Tabulated maximum shift of a host atom and outward shift of the neighbours for point defects in crystals that contain zinc

Here we turn to 9 point defects in crystals that contain zinc. Their maximum shift of a host atom and outward shift of the neighbours, as listed in the table, come from calculations with PET-MAD-S 1.6 performed in UPET.

| crystal | crystal structure | defect | max. shift of a host atom (Å) | mean outward shift of neighbours (Å) |
|---|---|---|---|---|
| HfZn2 | cubic Laves | Zn-on-Hf antisite, cell of 24 atoms | 0.083 | 0.00 |
| ZnCd5Hg2Se8 | Cm | Se vacancy (site 2 of 8), cell of 31 atoms | 0.972 | -0.20 |
| BaZn2As2 | I4/mmm | Zn-on-As antisite, cell of 25 atoms | 0.179 | -0.11 |
| Zn3Hg2SeS4 | R3m | Se-on-S antisite (next to 1 Hg and 3 Zn), cell of 30 atoms | 0.095 | 0.08 |
| MgZnTe2 | P3m1 | Te vacancy (next to 3 Mg and 1 Zn), cell of 35 atoms | 0.657 | -0.24 |
| Mg2ZnCdO4 | P3m1 | Zn-on-Cd antisite (site 2 of 2), cell of 48 atoms | 0.224 | -0.19 |
| LiZn2Au | Heusler | Au-on-Zn antisite, cell of 32 atoms | 0.107 | 0.05 |
| ZnCuS2 | P3m1 | Zn-on-Cu antisite, +2% biaxial strain in the (0001) plane, cell of 36 atoms | 0.067 | 0.06 |
| Zn2HgSeS2 | P3m1 | Zn-on-Hg antisite (next to 1 S and 3 Se), cell of 36 atoms | 0.297 | -0.17 |

Crystals with a larger outward shift of the neighbours tend to have a smaller maximum shift of a host atom. Counter to this trend, the outward shift of the neighbours of the Se vacancy in ZnCd5Hg2Se8 (-0.20 Å) is larger than that of the Te vacancy in MgZnTe2 (-0.24 Å), and yet the maximum shift of a host atom of the Se vacancy in ZnCd5Hg2Se8 (0.972 Å) is larger than that of the Te vacancy in MgZnTe2 (0.657 Å). The largest outward shift of the neighbours in the table, 0.08 Å, belongs to the Se-on-S antisite in Zn3Hg2SeS4, whereas the Te vacancy in MgZnTe2 has the smallest, -0.24 Å.